For this part of the report we calculated the cohesive energies of 11 crystals of two elements using r2SCAN in the unnamed plane-wave code, and the results are collected in the table. The mean atomic mass column is simply worked out from each formula.

```
crystal,structure,cohesive energy (eV/atom),mean atomic mass (u)
GaSb,Immm,2.6,95.7
SnCl,P6_3mc,2.9,77.1
PbTe,Pnma,3.0,167.4
SnSe,Cmcm,3.3,98.8
NiO2,R-3m,4.3,30.2
Ni3Ge,Pm-3m,4.7,62.2
WSe2,P-6m2,5.0,113.9
BSi,P6_3mc,5.0,19.4
BaF2,Pnma,5.4,58.4
AlIr,CsCl type,6.4,109.6
HfN,P6_3/mmc,7.4,96.2
```

In this table we could not see any clear relation between the cohesive energy and the mean atomic mass. The cohesive energy ranges from 2.6 eV/atom for GaSb up to 7.4 eV/atom for HfN.